The table lists density of states near the Fermi level and maximum atomic spin moment for 13 crystals that contain strontium, calculated with r2SCAN in VASP 6.6.1. The structures used here are PBEsol relaxations. Unlike the other columns, mean atomic mass needs no calculation beyond the formula.

| crystal | DOS within 0.2 eV of the Fermi level (states/eV per atom) | mean atomic mass (u) | max. spin moment of an atom (μB) |
|---|---|---|---|
| Sr2VReS6 (Fm-3m) | 0.527 | 60 | 0.00 |
| Sr2IrS2O2 (I4/mmm) | 0.420 | 66 | 0.60 |
| SrCo2As2 (I4/mmm) | 0.557 | 71 | 0.63 |
| SrCaTaRuO6 (F-43m) | 0.281 | 51 | 0.78 |
| SrTiCuH6 (F-43m) | 0.774 | 23 | 0.79 |
| SrRu2PbO6 (I-42m) | 0.286 | 59 | 1.39 |
| BaSrRu2O6 (Fm-3m) | 0.266 | 52 | 1.43 |
| Sr2ZrRuO6 (Amm2) | 0.192 | 46 | 1.55 |
| Sr2NiMoSe6 (Fm-3m) | 0.481 | 80 | 1.59 |
| SrCdFeBi (I4/mmm) | 0.874 | 116 | 2.69 |
| SrZrFe2O6 (P4/mmm) | 0.450 | 39 | 2.75 |
| SrFePbBi (I4/mmm) | 0.656 | 140 | 2.79 |
| Sr2CaFeO4 (Pmmm) | 0.164 | 42 | 3.46 |

In this table the density of states near the Fermi level and the maximum atomic spin moment show no clear relation. Among the 4 crystals that contain iron, the mean maximum atomic spin moment is 2.92 μB. Among the others it is 0.97 μB.